Here we compare 11 crystals that contain zinc in terms of their minimum direct gap and effective hole mass. The values were computed with LDA, using Quantum ESPRESSO. All structures were first relaxed with PBEsol and then used as they were. The mean atomic mass is not a result of the calculations. It follows directly from the chemical formula.

| crystal | structure | minimum direct gap (eV) | mean atomic mass (u) | hole mass (mₑ) |
|---|---|---|---|---|
| ZnCd3Se4 | P-43m | 0.44 | 90 | 0.12 |
| Zn4SeS3 | Pm | 1.64 | 55 | 0.35 |
| ZnSiN2 | R3m | 0.80 | 30 | 0.62 |
| ZnCO3 | R-3c | 4.55 | 25 | 1.65 |
| ZnS | wurtzite | 2.02 | 49 | 0.42 |
| ZnBe2N2 | P-3m1 | 3.68 | 22 | 0.62 |
| MgZn2Cd3S6 | P3m1 | 1.22 | 57 | 0.41 |
| Zn2SeS | P-4m2 | 1.42 | 60 | 0.28 |
| ZnS | P6_3mc | 1.99 | 49 | 0.37 |
| MgZnO2 | I-42d | 1.98 | 30 | 0.98 |
| ZnCdSe2 | P3m1 | 0.48 | 84 | 0.16 |

As a rule, crystals with a larger effective hole mass tend to have a lower mean atomic mass, though the tendency is not strict. A counterexample is provided by MgZnO2 and ZnBe2N2. With an effective hole mass of 0.98 mₑ, MgZnO2 lies above ZnBe2N2 at 0.62 mₑ, but its mean atomic mass, at 30 u, is higher than the 22 u found for ZnBe2N2. The effective hole mass spans a range from 0.12 mₑ for ZnCd3Se4 to 1.65 mₑ for ZnCO3. A useful split is between the 4 crystals that contain selenium and the others. The mean effective hole mass is 0.23 mₑ for the former and 0.72 mₑ for the latter.